For 19 crystals that contain arsenic, the densities of states near the Fermi level come from calculations with optB86b-vdW in VASP. The table collects them. The mean atomic mass column is not computed. It is fixed by the chemical formula.

| crystal | structure | mean atomic mass (u) | DOS within 0.2 eV of the Fermi level (states/eV per atom) |
|---|---|---|---|
| BaAg2As2 | I4/mmm | 101 | 0.389 |
| BaPd2As2 | I4/mmm | 100 | 0.443 |
| Ag3As | Pmm2 | 100 | 0.317 |
| Sr2LaTaAs4 | C2/m | 99 | 0.208 |
| SnAs | rock salt | 97 | 0.345 |
| SnAs | zinc blende | 97 | 0.940 |
| GaInSbAs | R3m | 95 | 0.120 |
| TaNbAsP | Imm2 | 95 | 0.174 |
| ReAsF | P-6m2 | 93 | 0.742 |
| RbWAs2F | P4/mmm | 88 | 0.570 |
| BaZn2As2 | I4/mmm | 84 | 0.048 |
| BaNi2As2 | I4/mmm | 81 | 0.758 |
| AlCo2Ag2As | P3m1 | 73 | 0.742 |
| GaIn2AsN2 | P3m1 | 67 | 0.097 |
| Ni5GeAs | P4/mmm | 63 | 0.603 |
| GaNi5As | P4/mmm | 63 | 0.234 |
| TiAs | NiAs type | 61 | 0.827 |
| Ni5SiAs | P4/mmm | 57 | 0.571 |
| AlNi5As | P4/mmm | 56 | 0.215 |

The highest density of states near the Fermi level belongs to SnAs (zinc blende), at 0.940 states/eV per atom. The lowest belongs to BaZn2As2, at 0.048 states/eV per atom. Across these crystals, the mean atomic mass says little about the density of states near the Fermi level. Of the crystals in the table, 3 contain gallium. They average 0.150 states/eV per atom in density of states near the Fermi level. The remaining crystals average 0.493 states/eV per atom.